This table holds calculated ionisation energy, mean nearest-neighbour distance, surface energy and minimum direct gap for 9 films with (11-20) faces. The calculations used PBEsol and were run in the unnamed code.

```
crystal,crystal structure,film,ionisation energy (eV),mean nearest-neighbour distance (Å),surface energy (J/m²),minimum direct gap (eV)
In2AsN(11-20),R3m,7.7 Å,4.832,2.2437,0.4,0.493
Mg3P2(11-20),P-3m1,6.2 Å,4.660,2.5508,1.0,0.667
AlIn2P3(11-20),P3m1,6.1 Å,5.433,2.4328,0.8,0.731
ZnInAsTe(11-20),R3m,6.4 Å,5.042,2.5158,0.5,0.749
ScInSe2(11-20),R3m,9.6 Å,4.820,2.6608,0.6,0.911
Ga2InB2Sb5(11-20),R3m,4.1 Å,5.026,2.3785,0.4,1.144
ZnCdSe2(11-20),P3m1,12.4 Å,5.692,2.4634,0.3,1.438
ZnCdTe2(11-20),P3m1,13.3 Å,5.235,2.6504,0.2,1.490
LiCuBrCl(11-20),P3m1,7.8 Å,5.311,2.2959,0.1,2.391
```

The minimum direct gap and the surface energy tend to move in opposite directions in this table. The tendency does not hold for ScInSe2(11-20) and In2AsN(11-20). Here ScInSe2(11-20) has the larger minimum direct gap, 0.911 eV against 0.493 eV, but a higher surface energy, 0.6 J/m² against 0.4 J/m².